Each row holds one of 12 crystals of space group P4/mmm. The columns give the c-axis product of resistivity and mean free path, lattice parameter a and basal-plane Drude plasma energy, calculated with PBE in SIESTA.

| crystal | c-axis product of resistivity and mean free path (×10⁻¹⁶ Ω m²) | a (Å) | basal-plane Drude plasma energy (eV) |
|---|---|---|---|
| CaLa | 17.87 | 3.70 | 3.853 |
| CaCuO2 | 914.27 | 3.90 | 5.117 |
| ZnNi | 6.51 | 2.76 | 5.280 |
| ZnPt | 8.02 | 2.87 | 6.600 |
| PdRh | 4.03 | 2.75 | 7.378 |
| NiTc | 4.95 | 2.57 | 7.383 |
| AgPt | 17.68 | 2.79 | 7.442 |
| PdPt | 4.46 | 2.79 | 7.533 |
| NbIr | 6.29 | 2.88 | 7.710 |
| CuIr | 5.99 | 2.66 | 8.014 |
| AgAu | 10.26 | 2.93 | 8.776 |
| AlIn | 5.23 | 3.22 | 11.137 |

The largest value of the c-axis product of resistivity and mean free path is 914.27 ×10⁻¹⁶ Ω m², for CaCuO2. The smallest is 4.03 ×10⁻¹⁶ Ω m², for PdRh. In most cases, the crystal with the larger lattice parameter a also has the larger c-axis product of resistivity and mean free path. Some pairs break this pattern. AlIn and AgPt form an exception. The lattice parameter a of AlIn is 3.22 Å, against 2.79 Å for AgPt. The c-axis product of resistivity and mean free path of AlIn is 5.23 ×10⁻¹⁶ Ω m², which is smaller than the 17.68 ×10⁻¹⁶ Ω m² of AgPt. The comparison of PdPt with CuIr gives another counterexample. For lattice parameter a, the values are 2.79 Å for PdPt and 2.66 Å for CuIr, so the lattice parameter a of PdPt is larger. For c-axis product of resistivity and mean free path, the values are 4.46 ×10⁻¹⁶ Ω m² for PdPt and 5.99 ×10⁻¹⁶ Ω m² for CuIr, so the c-axis product of resistivity and mean free path of PdPt is smaller.